Listed here are 7 point defects in crystals that contain platinum with their maximum atomic spin moment, density of states near the Fermi level and defect formation energy. I obtained every value from PBEsol calculations run in Quantum ESPRESSO 7.5.

| crystal | crystal structure | defect | max. spin moment of an atom (μB) | DOS within 0.4 eV of the Fermi level (states/eV per atom) | defect formation energy (eV) |
|---|---|---|---|---|---|
| MnPtSb | half-Heusler | Sb-on-Pt antisite, cell of 24 atoms | 3.86 | 0.376 | 3.81 |
| Al6CoPt3 | P3m1 | Co-on-Al antisite (site 4 of 6), cell of 30 atoms | 1.79 | 0.458 | 2.40 |
| Fe2Ni3Pt3 | P-4m2 | Fe vacancy (next to 8 Ni and 4 Pt), −2% biaxial strain in the (001) plane, cell of 31 atoms | 3.11 | 0.897 | 1.67 |
| Fe3Pt | Cu3Au type | Fe vacancy, cell of 31 atoms | 2.79 | 1.091 | 1.70 |
| FeCo2Ni4Pt | P-4m2 | Pt vacancy, cell of 31 atoms | 2.78 | 1.100 | 2.20 |
| CoNiPt | P3m1 | Ni vacancy, cell of 26 atoms | 1.98 | 1.165 | 1.73 |
| NiPt | P4/mmm | Ni vacancy, cell of 31 atoms | 0.86 | 1.421 | 1.16 |

On the whole, the defect formation energy falls as the density of states near the Fermi level rises, though not for every pair. The tendency does not hold for the Pt vacancy in FeCo2Ni4Pt and the Fe vacancy in Fe2Ni3Pt3. Although the Pt vacancy in FeCo2Ni4Pt has the higher density of states near the Fermi level, 1.100 states/eV per atom compared with 0.897 states/eV per atom, its defect formation energy of 2.20 eV is higher than the 1.67 eV of the Fe vacancy in Fe2Ni3Pt3. Taking only the 4 crystals that contain nickel, the mean defect formation energy is 1.69 eV, compared with 2.64 eV for all other entries. At the top end of defect formation energy is the Sb-on-Pt antisite in MnPtSb with 3.81 eV. At the bottom end is the Ni vacancy in NiPt with 1.16 eV. The energies below are for neutral defects, taking the pure elements as the source and sink of the exchanged atoms.